The table lists the volume per atom and density of 9 crystals of space group P6/mmm, calculated with PBE in VASP. The mean atomic mass column follows from the formulas and is not an outcome of the calculations.

| crystal | volume per atom (Å³) | density (g/cm³) | mean atomic mass (u) |
|---|---|---|---|
| ZrC4 | 10.4 | 4.4 | 28 |
| BeSe3 | 21.3 | 4.8 | 61 |
| Ga2Ge3O | 19.3 | 5.4 | 62 |
| Cu2Ge | 25.5 | 4.3 | 67 |
| MgIr2H2 | 11.0 | 12.4 | 82 |
| Te3O2 | 23.7 | 5.8 | 83 |
| Sm2RhB2 | 20.6 | 6.8 | 85 |
| K3TbTe2 | 37.0 | 4.0 | 89 |
| Sb3Se2 | 38.6 | 4.5 | 105 |

In terms of volume per atom, Sb3Se2 (38.6 Å³) and ZrC4 (10.4 Å³) mark the two ends of the range. A higher mean atomic mass is, for the most part, accompanied by a larger volume per atom. The tendency does not hold for MgIr2H2 compared with BeSe3. Although the mean atomic mass of MgIr2H2 is higher, 82 u as opposed to 61 u, its volume per atom of 11.0 Å³ is smaller than the 21.3 Å³ of BeSe3. The comparison of Sm2RhB2 with Cu2Ge yields a further exception. Of the two, Sm2RhB2 has the higher mean atomic mass, 85 u as opposed to 67 u. Its volume per atom, however, is smaller: 20.6 Å³ for Sm2RhB2 against 25.5 Å³ for Cu2Ge.